# Calculated minimum direct gaps of crystals that contain nitrogen

For 13 crystals that contain nitrogen I calculated the minimum direct gaps with PBE, using FLEUR, and the following table sets out the results. For the structures I relied on a prior relaxation with PBEsol, a separate method from the one behind these numbers. Unlike the other values, the mean atomic mass follows from the chemical formula and not from the calculations.

```
crystal	mean atomic mass (u)	minimum direct gap (eV)
ZrSnN2 (Ima2)	59.49	1.496
YInN2 (P-4m2)	57.94	1.514
YSc2In2N5 (Immm)	47.85	1.254
InBN2 (P-4m2)	38.41	0.818
MgZrN2 (Ima2)	35.89	0.414
HfSi4GeN8 (F-43m)	33.97	3.230
YScAl2N4 (R-3m)	30.48	1.577
Sc5AlN6 (P31m)	27.98	0.652
ZrSi4GeN8 (F-43m)	27.73	3.179
Al2GaN3 (P6_3mc)	27.62	3.217
NaPN2 (I-42d)	20.49	4.889
Si3N4 (I-43d)	20.04	4.262
AlBN2 (Pmc2_1)	16.45	4.624
```

As a rough rule, the larger the minimum direct gap, the lower the mean atomic mass, with some exceptions. Not every pair fits. For ZrSnN2 and MgZrN2 the minimum direct gap is 1.496 eV and 0.414 eV, the mean atomic mass 59.49 u and 35.89 u, so ZrSnN2 has the higher mean atomic mass in spite of its larger minimum direct gap. Another exception I want to point out is YInN2 against Sc5AlN6: YInN2 has the larger minimum direct gap (1.514 eV versus 0.652 eV), but its mean atomic mass of 57.94 u is higher than the 27.98 u of Sc5AlN6.